The minimum direct gap and ionisation energy of sheets that contain magnesium

The table covers 13 sheets that contain magnesium. Its columns give the minimum direct gap and ionisation energy, as calculated with PBE+D3(BJ) in Quantum ESPRESSO 7.5.

| crystal | form | minimum direct gap (eV) | ionisation energy (eV) |
|---|---|---|---|
| Mg4H2O5 | single layer | 2.613 | 3.6 |
| MgH2O2 | 3 layers | 3.345 | 4.5 |
| MgSn2O3 | 2 layers | 1.616 | 4.6 |
| MgIn2Se4 | single layer | 0.842 | 5.3 |
| MgPb3I8 | 2 layers | 2.583 | 6.1 |
| Mg2SnBr6 | single layer | 3.263 | 6.3 |
| MgI2 | parallel, I over Mg | 3.896 | 6.3 |
| Mg2Br3Cl | 2 layers | 4.773 | 7.3 |
| MgAl2H8 | 2 layers | 4.847 | 7.8 |
| Mg2BrCl3 | 2 layers | 5.453 | 7.8 |
| MgZnCl4 | 4 layers | 4.493 | 7.9 |
| Mg2ZnCl6 | 2 layers | 4.783 | 7.9 |
| MgCdCl4 | 2 layers | 4.201 | 7.9 |

The minimum direct gap of Mg2BrCl3 is 5.453 eV. This is the largest value in the table. The minimum direct gap of MgIn2Se4 is the smallest, at 0.842 eV. Most crystals with a higher ionisation energy also show a larger minimum direct gap. Compare MgIn2Se4 and Mg4H2O5. The ionisation energy is 5.3 eV for MgIn2Se4 and 3.6 eV for Mg4H2O5. The minimum direct gap is 0.842 eV for MgIn2Se4 and 2.613 eV for Mg4H2O5. So MgIn2Se4 has the higher ionisation energy but the smaller minimum direct gap.